The surface energy and mean nearest-neighbour distance shown below were not measured but calculated, with PET-OMat-S in UPET 0.3.1, for 12 films with (110) faces that contain silicon.

| crystal | crystal structure | film | surface energy (J/m²) | mean nearest-neighbour distance (Å) |
|---|---|---|---|---|
| CoNi3Si4(110) | Pmc2_1 | 8.5 Å | 1.907 | 2.251 |
| TiPdSi(110) | half-Heusler | 6.2 Å | 1.886 | 2.477 |
| NiPtSiGe(110) | P4mm | 4.8 Å | 0.664 | 2.443 |
| FeCo2Si(110) | Heusler | 7.9 Å | 1.889 | 2.383 |
| CoSi(110) | CsCl type | 7.9 Å | 0.804 | 2.346 |
| Si(110) | I4_1/amd | 8.5 Å | 1.072 | 2.452 |
| SiO2(110) | rutile | 5.9 Å | 0.811 | 1.709 |
| Ni2SiGe(110) | Pmm2 | 9.0 Å | 0.796 | 2.347 |
| TiSi2(110) | Fddd | 8.2 Å | 2.157 | 2.509 |
| MnNi2Si(110) | Heusler | 6.0 Å | 1.523 | 2.407 |
| CrCo2Si(110) | Heusler | 4.0 Å | 2.167 | 2.360 |
| WMoSi2Ge2(110) | P4mm | 7.0 Å | 1.718 | 2.597 |

If we sort the table by mean nearest-neighbour distance, WMoSi2Ge2(110) comes out on top with 2.597 Å, and SiO2(110) sits at the bottom with 1.709 Å. Knowing the mean nearest-neighbour distance of a crystal in this table does not tell us much about its surface energy, since the two show no clear relation here. A similar mean nearest-neighbour distance does not guarantee a similar surface energy, as TiPdSi(110) and Si(110) show. With 2.477 Å and 2.452 Å, their mean nearest-neighbour distance hardly differs, but the surface energy is 1.886 J/m² and 1.072 J/m² respectively.